**Distance to the site's neighbours and change in volume per atom of point defects in crystals that contain oxygen: calculated values**

The table below lists the distance to the site's neighbours and change in volume per atom of 11 point defects in crystals that contain oxygen, as they were calculated with PET-OMat-S in UPET.

| crystal | crystal structure | defect | mean distance to neighbours (Å) | change in volume (%) |
|---|---|---|---|---|
| Y2O3 | P-3m1 | 3.7% As | 2.6823 | 5.7 |
| LiIO3 | P6_3 | W-doped, cell of 30 atoms | 1.8220 | 3.9 |
| SnO2 | rutile | 6.25% F | 2.2609 | 2.1 |
| Ta3VO10 | Pm | 10% N | 2.0035 | 1.2 |
| WMoO6 | P4/nmm | N-doped, cell of 32 atoms | 1.6890 | 0.7 |
| SrTiO3 | cubic perovskite | 14.3% La | 2.7410 | 0.1 |
| ZnO | zinc blende | 6.25% N | 1.9496 | 0.0 |
| BeCu3O4 | P3m1 | 6.25% N | 1.8030 | 0.0 |
| Mg2Zn3O5 | Imm2 | Cu-doped, cell of 30 atoms | 2.0071 | -0.2 |
| KNbO3 | Amm2 | 16.7% W, −1% biaxial strain in the (100) plane | 1.9563 | -0.3 |
| LiNbO3 | R3c | W-doped, cell of 40 atoms | 1.8752 | -1.2 |

The distance to the site's neighbours ranged from 1.6890 Å for N-doped WMoO6 to 2.7410 Å for SrTiO3 with 14.3% La. Between the distance to the site's neighbours and the change in volume per atom, no clear relation could be made out for these crystals. Although W-doped LiIO3 and BeCu3O4 with 6.25% N hardly differed in distance to the site's neighbours (1.8220 Å against 1.8030 Å), they differed clearly in change in volume per atom, which was 3.9 % for W-doped LiIO3 and 0.0 % for BeCu3O4 with 6.25% N.